Calculated volume per atom and density for crystals of three elements

We calculated the volume per atom and density of 11 crystals of three elements with PBE, using VASP. The table collects the results. The column with the mean atomic mass needs no calculation. The formula fixes it.

```
crystal  structure  mean atomic mass (u)  volume per atom (Å³)  density (g/cm³)
GaFe3N       Pm-3m                    50                 10.91            7.648
Ge2SiN4         Pm                    33                 11.97            4.544
HfNbO4        C2/m                    56                 14.04            6.612
Li2TiNb     P4/mmm                    39                 15.53            4.134
Nb3ZnNi       I4mm                    81                 15.98            8.373
VMoO5         I4mm                    32                 16.69            3.225
TaFeS4        Cmmm                    61                 18.19            5.553
GaBAs2        P3m1                    58                 18.60            5.142
Si5Sn2C        R3m                    49                 21.11            3.833
Ga2BiAs        R3m                   106                 28.55            6.157
Pb2SeS      P4/nmm                   131                 28.62            7.621
```

Crystals with a higher density mostly have a higher mean atomic mass too. Compare GaFe3N and TaFeS4. The density of GaFe3N is higher, 7.648 g/cm³ against 5.553 g/cm³, but its mean atomic mass is lower: 50 u against 61 u.

TaFeS4 is less dense than GaFe3N despite its heavier atoms. The whole effect comes from the volume per atom, 18.19 Å³ for TaFeS4 and 10.91 Å³ for GaFe3N, because density is mean atomic mass over that volume. GaFe3N and Pb2SeS have nearly the same density, 7.648 g/cm³ and 7.621 g/cm³, but clearly different mean atomic masses: 50 u against 131 u. The density ranges from 3.225 g/cm³ for VMoO5 up to 8.373 g/cm³ for Nb3ZnNi.